Below are the change in volume per atom, density of states near the Fermi level and substitution energy for 6 bismuth-doped crystals. All values were calculated with PBEsol using VASP.

```
crystal,crystal structure,defect,change in volume (%),DOS within 0.4 eV of the Fermi level (states/eV per atom),substitution energy (eV)
PdSb,NiAs type,"Bi-doped, cell of 32 atoms",0.600,0.47,0.3
Co2CuS4,spinel,"Bi-doped, cell of 28 atoms",6.284,0.40,1.9
Pd2Si,antifluorite,"Bi-doped, cell of 24 atoms",4.830,0.51,2.6
WMoN2,Pmm2,"Bi-doped, cell of 32 atoms",4.341,0.46,4.0
ZrC,rock salt,"Bi-doped, cell of 32 atoms",1.792,0.24,7.5
HfTiN2,P4/mmm,"Bi-doped, cell of 32 atoms",3.034,0.37,8.5
```

The density of states near the Fermi level and the change in volume per atom show no clear relation in this table. Of all the crystals listed, Bi-doped Co2CuS4 has the largest change in volume per atom (6.284 %) and Bi-doped PdSb the smallest (0.600 %).